# Calculated band gaps for crystals that contain gallium

For this exercise we calculated the band gaps of 8 crystals that contain gallium with r2SCAN, using GPAW 26.7.0, and collected the results in the table. Keep in mind that the geometries come from a PBEsol relaxation carried out beforehand. The column with the mean atomic mass comes straight from the formula, not from the calculations.

```
crystal,structure,mean atomic mass (u),band gap (eV)
Al4GaHgSe8,F-43m,72.1,0.0
CrGaFeCo,F-43m,59.1,0.0
Y3GaC,Pm-3m,69.7,0.0
Ga4Pt,Ccce,94.8,0.0
Ga2InAsP2,Imm2,65.2,1.2
YScGaN3,Imm2,40.9,1.4
AlGaInP3,Imm2,50.7,1.8
GaInO3,R32,46.5,2.3
```

In most cases, the crystal with the larger band gap has the lower mean atomic mass. The tendency does not hold for Ga2InAsP2 and CrGaFeCo. The band gap of Ga2InAsP2 is larger, 1.2 eV against 0.0 eV, but its mean atomic mass, 65.2 u, is higher than that of CrGaFeCo, 59.1 u. If we take only the 3 crystals that contain indium, we find a mean band gap of 1.8 eV, compared with 0.3 eV for all others.